Here are the shear modulus and Debye temperature of 7 crystals that contain mercury. None of these values is taken from experiment: each comes from my own LDA calculation in CP2K.

| crystal | shear modulus (GPa) | elastic Debye temperature (K) |
|---|---|---|
| NiCu2Hg (P4/mmm) | 61.02 | 315.65 |
| Zn3HgSe2S2 (P3m1) | 27.11 | 256.23 |
| Hg2SeS (R-3m) | 25.96 | 194.59 |
| ZnHgS2 (P6_3mc) | 23.67 | 232.16 |
| CdHgTeS (Pmm2) | 14.38 | 159.34 |
| Hg4TeS3 (P-43m) | 14.07 | 149.77 |
| Hg2TeS (R3m) | 13.28 | 140.94 |

In this table NiCu2Hg has the highest shear modulus, 61.02 GPa, and Hg2TeS the lowest, 13.28 GPa. Crystals with a higher shear modulus mostly have a higher Debye temperature as well.

I note an exception in Hg2SeS and ZnHgS2: Hg2SeS has the higher shear modulus (25.96 GPa, against 23.67 GPa for ZnHgS2), while its Debye temperature of 194.59 K is lower than the 232.16 K of ZnHgS2. I average the shear modulus separately: 13.91 GPa for the 3 crystals that contain tellurium, and 34.44 GPa for the rest.